**Calculated elastic constant C44, formation energy, volume per atom and Debye temperature of crystals of space group P-6**

The following table holds the elastic constant C44, formation energy, volume per atom and Debye temperature of 16 crystals of space group P-6. All values come from calculations with SevenNet-0 in SevenNet. The protocol does not test whether every crystal here can be made. Some are known only from calculations.

| crystal | C44 (GPa) | formation energy (eV/atom) | volume per atom (Å³) | elastic Debye temperature (K) |
|---|---|---|---|---|
| Ba2ZnS3 | 6.77 | -1.49 | 37.68 | 164.1 |
| MgCdPt4 | 24.85 | -0.41 | 16.47 | 185.0 |
| NaMgPt4 | 20.86 | -0.38 | 16.11 | 195.6 |
| LaSmCl6 | 25.43 | -2.44 | 26.36 | 229.7 |
| HfWN2 | 52.63 | -0.79 | 11.52 | 281.8 |
| Hf3Co3SiGe2 | 66.82 | -0.71 | 14.99 | 284.5 |
| Hf3TaW2N6 | 54.12 | -0.93 | 11.68 | 304.0 |
| Hf3Ta2WN6 | 64.98 | -1.08 | 11.94 | 314.0 |
| Co3Pd3Si2Ge | 57.86 | -0.50 | 12.96 | 339.9 |
| Ta2Co12P7 | 57.72 | -0.67 | 11.40 | 344.0 |
| Ti6GaBSb | 54.30 | -0.56 | 16.09 | 364.7 |
| TiTa2Nb2MoN6 | 91.52 | -0.86 | 11.46 | 365.9 |
| Ta2NbN3 | 107.27 | -0.95 | 11.65 | 380.1 |
| Ti3Co3SiGe2 | 65.51 | -0.72 | 13.55 | 380.2 |
| Ti3Co3Si2Ge | 66.68 | -0.78 | 13.22 | 405.4 |
| TiTaVN3 | 56.99 | -1.06 | 10.77 | 436.2 |

- In most cases a higher Debye temperature comes with a higher elastic constant C44.
- A case that does not fit is the comparison of TiTaVN3 (Debye temperature 436.2 K, elastic constant C44 56.99 GPa) with Hf3Co3SiGe2 (Debye temperature 284.5 K, elastic constant C44 66.82 GPa), where the higher Debye temperature is accompanied by a lower elastic constant C44.
- The Debye temperature barely separates Ta2NbN3 (380.1 K) from Ti3Co3SiGe2 (380.2 K), while the elastic constant C44 does: 107.27 GPa against 65.51 GPa.